Unnamed-code calculations with PBEsol gave the surface energy, work function and mean nearest-neighbour distance of the 18 films that contain arsenic in the table.

```
crystal           crystal structure    film  surface energy (J/m²)  work function (eV)  mean nearest-neighbour distance (Å)
Sr2As(100)                   I4/mmm   7.1 Å                  0.532                 2.6                                3.183
LaMnAs(100)                  P4/nmm   8.0 Å                  1.026                 2.7                                2.521
EuCd2As2(0001)                P-3m1  14.2 Å                  0.538                 3.4                                2.735
SrNiAgAs2(100)                I-4m2   4.3 Å                  0.742                 3.7                                2.523
BaCu2As2(100)                I4/mmm   6.3 Å                  0.896                 3.9                                2.538
Nb2AsP(010)                      Pc   9.6 Å                  2.188                 4.0                                2.495
LaRu2As2(100)                I4/mmm   8.4 Å                  1.547                 4.1                                2.522
BaCo2As2(101)                I4/mmm   3.7 Å                  1.145                 4.3                                2.456
SrRu2As2(100)                I4/mmm   4.2 Å                  1.535                 4.4                                2.523
Ni4BiAs3(100)                  Imm2   3.7 Å                  0.701                 4.5                                2.313
Al2CuAsSe2(100)               I-4m2   7.9 Å                  0.593                 4.5                                2.386
ScPd7As2(100)                I4/mmm   8.0 Å                  1.431                 4.5                                2.513
Hf4BiAsP2(11-20)              P-6m2   3.7 Å                  1.318                 4.6                                2.578
NiAsP(010)                   Pca2_1  11.1 Å                  0.978                 4.7                                2.233
Ga5SbAs2P2(100)                Imm2   6.0 Å                  0.736                 4.7                                2.420
Ni2SbAs(11-20)                P-6m2   9.4 Å                  1.108                 4.8                                2.394
FeAs2(100)                     Pnnm   7.9 Å                  2.362                 4.8                                2.271
TiAs(11-20)                P6_3/mmc   3.6 Å                  1.176                 4.9                                2.477
```

Sorting by mean nearest-neighbour distance roughly reverses the order by work function, with smaller work functions mostly among crystals of larger mean nearest-neighbour distance. An exception: Hf4BiAsP2(11-20) has a larger mean nearest-neighbour distance than Nb2AsP(010) (2.578 Å against 2.495 Å), yet its work function is larger (4.6 eV against 4.0 eV).